Computed mean nearest-neighbour distances across crystals of three elements

The table lists the mean nearest-neighbour distances of 13 crystals of three elements, calculated with MACE-MPA-0+D3(BJ) in MACE 0.3.16. The mean atomic mass in the table is not a result of the calculations. It follows directly from the chemical formula.

| crystal | structure | mean atomic mass (u) | mean nearest-neighbour distance (Å) |
|---|---|---|---|
| AlAgTe2 | I-42d | 98 | 2.67 |
| Lu4SO5 | C2 | 81 | 2.19 |
| LiAsBr4 | C2/m | 67 | 2.66 |
| ZrHf3O8 | I-42m | 63 | 2.06 |
| AlIn3N4 | P6_3mc | 53 | 1.99 |
| LaGaO3 | R-3c | 51 | 2.07 |
| LuAlO3 | R32 | 50 | 1.99 |
| InAlN2 | Cm | 42 | 1.95 |
| ScGaN2 | P4/mmm | 36 | 2.19 |
| TiGe3O8 | C2/m | 33 | 1.90 |
| MgGeO3 | Cmcm | 29 | 1.94 |
| Mg5ZnO6 | C2/m | 24 | 2.10 |
| Na2SO4 | Fddd | 20 | 1.73 |

The largest mean nearest-neighbour distance in the table belongs to AlAgTe2, at 2.67 Å, and the smallest mean nearest-neighbour distance to Na2SO4, at 1.73 Å. Crystals with a larger mean nearest-neighbour distance tend to have a higher mean atomic mass as well. ScGaN2 and AlIn3N4 run against this tendency. ScGaN2 has the larger mean nearest-neighbour distance of the two (2.19 Å against 1.99 Å), yet its mean atomic mass is lower (36 u against 53 u). Mg5ZnO6 and InAlN2 likewise run against the tendency. With 2.10 Å, Mg5ZnO6 has a larger mean nearest-neighbour distance than InAlN2, which has 1.95 Å. Nevertheless, the mean atomic mass of Mg5ZnO6 is lower: 24 u versus 42 u.